**Surface energy and mean nearest-neighbour distance for a set of films that contain zinc**

For 11 films that contain zinc, we calculated the surface energy and mean nearest-neighbour distance using PET-MAD-S 1.6 as implemented in UPET, and the results are collected here.

```
crystal            crystal structure    film  surface energy (J/m²)  mean nearest-neighbour distance (Å)
Zn4CdTe2S3(11-20)                R3m   6.2 Å                   0.35                               2.3634
ZnCdSeS(11-20)                   R3m   6.1 Å                   0.47                               2.3624
ZnGeN2(11-20)                    R3m   9.7 Å                   1.35                               1.8426
HgZnTe2(11-20)                   R3m   4.5 Å                   0.20                               2.6301
Zn5Se2S3(11-20)                  R3m   7.7 Å                   0.45                               2.3090
ZnSnN2(100)                   Pca2_1  14.8 Å                   1.38                               1.9937
Zn3SeS2(11-20)                  P3m1   3.9 Å                   0.40                               2.2707
MgZn2CdS4(11-20)                P3m1   6.0 Å                   0.52                               2.3187
ZnCdHgSe3(11-20)                P3m1   4.2 Å                   0.26                               2.4802
Zn5Te3Se2(11-20)                 R3m   8.5 Å                   0.34                               2.5030
ZnTe(110)                zinc blende   4.4 Å                   0.30                               2.5707
```

The surface energy ranges from 0.20 J/m² for HgZnTe2(11-20) to 1.38 J/m² for ZnSnN2(100). Crystals with a higher surface energy tend to have a smaller mean nearest-neighbour distance. ZnCdSeS(11-20) and Zn3SeS2(11-20) go against this trend: ZnCdSeS(11-20) has the higher surface energy of the two (0.47 J/m² against 0.40 J/m²), yet its mean nearest-neighbour distance is larger (2.3624 Å against 2.2707 Å). The 4 crystals that contain tellurium have a mean surface energy of 0.30 J/m², compared with 0.69 J/m² for the rest.